Included here are 17 crystals with the half-Heusler structure, each with its volume per atom, minimum direct gap and Poisson's ratio. The calculations were carried out in VASP at the PBEsol level.

| crystal | volume per atom (Å³) | minimum direct gap (eV) | Poisson's ratio |
|---|---|---|---|
| LiAgSe | 19.3 | 0.15 | 0.3416 |
| ZrNiSn | 18.6 | 0.86 | 0.2529 |
| YPtSb | 23.2 | 0.35 | 0.2927 |
| TiGaAu | 18.1 | 0.92 | 0.3327 |
| VCoSn | 15.7 | 1.16 | 0.3371 |
| VFeP | 12.3 | 1.00 | 0.2835 |
| NbGaPt | 17.9 | 0.49 | 0.3270 |
| TaGaPt | 17.9 | 0.99 | 0.3283 |
| LaPtSb | 25.8 | 0.28 | 0.3469 |
| BaSrSn | 44.6 | 0.24 | 0.2882 |
| ZrPtSn | 21.2 | 1.62 | 0.2989 |
| YNiSb | 20.5 | 1.27 | 0.2455 |
| NbRhPb | 20.0 | 1.02 | 0.3459 |
| CaMgGe | 25.2 | 1.13 | 0.2182 |
| ScPdP | 17.4 | 1.11 | 0.3503 |
| TiCoAs | 14.2 | 2.08 | 0.2719 |
| ScPtSb | 21.0 | 0.89 | 0.2968 |

No consistent link between Poisson's ratio and minimum direct gap is apparent in these data. LiAgSe (0.3416) and VCoSn (0.3371) are almost matched in Poisson's ratio, yet their minimum direct gap differs noticeably, at 0.15 eV and 1.16 eV respectively.